Formation energy and effective hole mass of crystals of three elements

VASP 6.6.1 calculations at the LDA level were carried out for 17 crystals of three elements, and the resulting formation energy and effective hole mass are tabulated below. No calculation is required for the mean atomic mass, which is determined by the formula.

| crystal | formation energy (eV/atom) | mean atomic mass (u) | hole mass (mₑ) |
|---|---|---|---|
| Sr2CaF6 (P-3m1) | -4.21 | 37 | 2.886 |
| Li8SnO6 (P6_3cm) | -2.11 | 18 | 1.954 |
| GaInO3 (P6_3/mmc) | -2.10 | 47 | 1.596 |
| CeSO (half-Heusler) | -2.37 | 63 | 1.159 |
| CsTlF3 (Fm-3m) | -2.41 | 79 | 0.897 |
| LaScO3 (R-3c) | -3.92 | 46 | 0.810 |
| CaHfO3 (Pnma) | -3.83 | 53 | 0.807 |
| SrCaO2 (R-3m) | -3.23 | 40 | 0.792 |
| SiSn3S8 (R-3m) | -0.54 | 53 | 0.676 |
| LiTaO2 (P6_3/mmc) | -2.77 | 55 | 0.623 |
| Y3Al5N8 (Cmm2) | -1.56 | 32 | 0.450 |
| Sc2CdS4 (spinel) | -1.69 | 47 | 0.387 |
| Al2AsP (P3m1) | -0.53 | 40 | 0.346 |
| Al4AsP3 (R3m) | -0.57 | 34 | 0.336 |
| NaLi2As (Heusler) | -0.65 | 28 | 0.277 |
| Al2GaAs3 (Imm2) | -0.41 | 58 | 0.186 |
| AlIn5N6 (P31m) | -0.44 | 57 | 0.180 |

Crystals with a larger effective hole mass tend to have a lower formation energy. This tendency is not followed by Li8SnO6 and CaHfO3. Although Li8SnO6 has the larger effective hole mass (1.954 mₑ against 0.807 mₑ), its formation energy is higher (-2.11 eV/atom against -3.83 eV/atom). Of all entries, the effective hole mass is largest for Sr2CaF6 (2.886 mₑ) and smallest for AlIn5N6 (0.180 mₑ). A mean effective hole mass of 1.495 mₑ is found for the 3 crystals that contain calcium, compared with 0.706 mₑ for the remainder.